Values of longitudinal speed of sound, density and Young's modulus for crystals of two elements

Here we look at 16 crystals of two elements. For each one the table gives longitudinal speed of sound, density and Young's modulus, calculated with PET-OMAD-S using UPET 0.3.1.

```
crystal	structure	longitudinal speed of sound (km/s)	density (g/cm³)	Young's modulus (GPa)
NaBi	P4/mmm	2.7	6.931	39
InSb	wurtzite	3.5	5.677	50
PdS	P4_2/mmc	4.5	6.267	51
Zn5Ga3	R-3m	3.7	7.145	52
TaV4	C2/m	4.6	9.165	64
PtSi2	fluorite	4.5	8.768	67
Al2Cu	I4/mcm	5.7	4.498	95
VCr	CsCl type	6.0	7.192	104
V2Al	I4/mmm	6.6	5.148	160
VW	Fd-3m	4.8	13.544	177
HfAl	Cmcm	4.9	9.200	199
NbP	I4_1md	6.8	6.605	238
NbNi3	I4/mmm	6.0	9.375	256
TaPt	Pmma	4.5	19.608	286
MgO	rock salt	9.7	3.566	302
CrSi2	P6_422	8.7	5.163	345
```

Most crystals with a higher longitudinal speed of sound also have a higher Young's modulus. This is a tendency, not a strict rule. VCr and TaPt go against this tendency. VCr has the higher longitudinal speed of sound of the two (6.0 km/s and 4.5 km/s), but its Young's modulus of 104 GPa is lower than that of TaPt, which is 286 GPa. For the Young's modulus, the two ends of the range are CrSi2 and NaBi. CrSi2 sits at the top with 345 GPa, and NaBi sits at the bottom with 39 GPa.